Below are 9 films that contain copper. Their surface energy and electron affinity come from calculations with PBEsol in Quantum ESPRESSO 7.5.

| crystal | crystal structure | film | surface energy (J/m²) | electron affinity (eV) |
|---|---|---|---|---|
| CsRbCu2O4(010) | Amm2 | 10.2 Å | 0.19 | 2.9 |
| LiCuBr2(100) | Pmn2_1 | 8.0 Å | 0.15 | 3.1 |
| Cu2BrCl(010) | Pmc2_1 | 6.6 Å | 0.02 | 3.7 |
| CuAgS(100) | Cmcm | 5.9 Å | 0.39 | 3.8 |
| CuBS2(110) | I-42d | 7.0 Å | 0.44 | 4.0 |
| GaCuSeS(010) | Cc | 11.5 Å | 0.45 | 4.1 |
| TlCuSe2(110) | I-42d | 6.2 Å | 0.36 | 4.7 |
| Cu2SnS3(010) | Cc | 17.2 Å | 0.51 | 4.9 |
| Cu2NCl(100) | C2 | 9.5 Å | 0.70 | 5.6 |

Cu2NCl(100) has the largest electron affinity in the table, at 5.6 eV. CsRbCu2O4(010) has the smallest electron affinity, at 2.9 eV. There is a trend in the table. Crystals with a larger electron affinity tend to have a higher surface energy. The trend does not hold for Cu2BrCl(010) and CsRbCu2O4(010). Cu2BrCl(010) has an electron affinity of 3.7 eV and CsRbCu2O4(010) one of 2.9 eV. Still, the surface energy of Cu2BrCl(010) is lower: 0.02 J/m² against 0.19 J/m².